For 9 crystals with the rock-salt structure, I calculated the formation energy and elastic constant C11 with SevenNet-l3i5, using SevenNet 0.13.0. The values are collected below.

```json
[
  {"crystal": "NaCl", "formation energy (eV/atom)": -1.8462, "C11 (GPa)": 46.40},
  {"crystal": "PbSe", "formation energy (eV/atom)": -0.5711, "C11 (GPa)": 102.13},
  {"crystal": "SnTe", "formation energy (eV/atom)": -0.2927, "C11 (GPa)": 107.16},
  {"crystal": "SnSe", "formation energy (eV/atom)": -0.4325, "C11 (GPa)": 109.75},
  {"crystal": "LaTe", "formation energy (eV/atom)": -1.5959, "C11 (GPa)": 128.19},
  {"crystal": "LaN", "formation energy (eV/atom)": -1.3662, "C11 (GPa)": 162.40},
  {"crystal": "AlN", "formation energy (eV/atom)": -1.2792, "C11 (GPa)": 390.49},
  {"crystal": "HfN", "formation energy (eV/atom)": -1.7908, "C11 (GPa)": 487.85},
  {"crystal": "NbC", "formation energy (eV/atom)": -0.5267, "C11 (GPa)": 652.38}
]
```

Within this table, knowing the formation energy of a crystal tells one little about its elastic constant C11.